# Density of states near the Fermi level and maximum atomic spin moment of point defects in crystals that contain iron

The table below lists the density of states near the Fermi level and maximum atomic spin moment of 12 point defects in crystals that contain iron. I calculated all values with PBE in FLEUR MaX-R8.1.

```json
[
  {"crystal": "MnFe2Ni7Pd2", "crystal structure": "Pm", "defect": "14.3% Al", "DOS within 0.4 eV of the Fermi level (states/eV per atom)": 0.82, "max. spin moment of an atom (μB)": 3.499},
  {"crystal": "MnFeNi2", "crystal structure": "P4/mmm", "defect": "25% Co", "DOS within 0.4 eV of the Fermi level (states/eV per atom)": 1.00, "max. spin moment of an atom (μB)": 3.223},
  {"crystal": "FeCo6Pt7", "crystal structure": "P4/mmm", "defect": "14.3% Pb", "DOS within 0.4 eV of the Fermi level (states/eV per atom)": 1.22, "max. spin moment of an atom (μB)": 3.066},
  {"crystal": "FePt", "crystal structure": "P4/mmm", "defect": "25% Au, +1.6% biaxial strain in the (001) plane", "DOS within 0.4 eV of the Fermi level (states/eV per atom)": 0.79, "max. spin moment of an atom (μB)": 3.035},
  {"crystal": "Fe2CoNi3Pt2", "crystal structure": "C2/m", "defect": "25% Zn", "DOS within 0.4 eV of the Fermi level (states/eV per atom)": 0.91, "max. spin moment of an atom (μB)": 2.963},
  {"crystal": "TaFeNiPt", "crystal structure": "P4mm", "defect": "25% Pd", "DOS within 0.4 eV of the Fermi level (states/eV per atom)": 0.96, "max. spin moment of an atom (μB)": 2.921},
  {"crystal": "FeNi3", "crystal structure": "Cu3Au type", "defect": "25% Zn", "DOS within 0.4 eV of the Fermi level (states/eV per atom)": 0.82, "max. spin moment of an atom (μB)": 2.871},
  {"crystal": "SrFeO3", "crystal structure": "cubic perovskite", "defect": "25% La", "DOS within 0.4 eV of the Fermi level (states/eV per atom)": 0.29, "max. spin moment of an atom (μB)": 2.821},
  {"crystal": "Fe2Ni5", "crystal structure": "Immm", "defect": "20% Co", "DOS within 0.4 eV of the Fermi level (states/eV per atom)": 0.95, "max. spin moment of an atom (μB)": 2.709},
  {"crystal": "FeCo2Ni", "crystal structure": "Cmmm", "defect": "12.5% Al", "DOS within 0.4 eV of the Fermi level (states/eV per atom)": 1.09, "max. spin moment of an atom (μB)": 2.586},
  {"crystal": "FeCoB", "crystal structure": "Fmmm", "defect": "25% C", "DOS within 0.4 eV of the Fermi level (states/eV per atom)": 0.88, "max. spin moment of an atom (μB)": 2.072},
  {"crystal": "Ti2FeCo", "crystal structure": "P4/mmm", "defect": "25% Mn", "DOS within 0.4 eV of the Fermi level (states/eV per atom)": 0.61, "max. spin moment of an atom (μB)": 0.683}
]
```

The maximum atomic spin moment ranges from 0.683 μB for Ti2FeCo with 25% Mn up to 3.499 μB for MnFe2Ni7Pd2 with 14.3% Al. Sorting the table by maximum atomic spin moment does not bring the density of states near the Fermi level values into any recognizable order.